**Point defects in crystals that contain potassium: calculated defect formation energy and maximum shift of a host atom**

Listed below are 13 point defects in crystals that contain potassium together with their defect formation energy and maximum shift of a host atom, as calculated with MACE-MPA-0 in MACE 0.3.16.

| crystal | crystal structure | defect | defect formation energy (eV) | max. shift of a host atom (Å) |
|---|---|---|---|---|
| KBrO3 | R3m | Br interstitial, cell of 46 atoms | 0.8 | 1.499 |
| CsKH2F4 | I422 | Cs vacancy, −1.5% biaxial strain in the (001) plane, cell of 31 atoms | 4.3 | 1.078 |
| KNaTe | Pnma | K interstitial, cell of 25 atoms | 0.8 | 0.712 |
| KH | rock salt | Cu interstitial, cell of 33 atoms | 1.2 | 0.709 |
| KCaCO3F | P-6m2 | Ca vacancy, cell of 27 atoms | 9.3 | 0.375 |
| K3Mn2Cl7 | I4/mmm | Cl vacancy (site 3 of 3), cell of 23 atoms | 2.4 | 0.276 |
| KLiTa2O6 | Pmm2 | H interstitial, cell of 31 atoms | 0.1 | 0.273 |
| KPd2O3 | R-3m | O vacancy, cell of 23 atoms | 2.6 | 0.223 |
| KNb2CuO6 | R32 | K vacancy, cell of 39 atoms | 2.0 | 0.180 |
| KBiS2 | R-3m | Ar interstitial, cell of 29 atoms | 1.1 | 0.116 |
| K3Ta2NbO9 | P4/mmm | Ta vacancy, cell of 29 atoms | 16.8 | 0.112 |
| RbKIBr | P4/mmm | Rb-on-K antisite, cell of 32 atoms | 0.0 | 0.065 |
| KTlI2 | P4/mmm | K-on-Tl antisite, cell of 32 atoms | -1.6 | 0.028 |

Knowing the maximum shift of a host atom of a crystal here tells us little about its defect formation energy, since the two do not appear to be related in any clear way. Of the crystals in the table, the Br interstitial in KBrO3 has the largest maximum shift of a host atom, at 1.499 Å, and the K-on-Tl antisite in KTlI2 the smallest, at 0.028 Å.

Defect energies are for neutral defects, with atoms exchanged with the pure elements.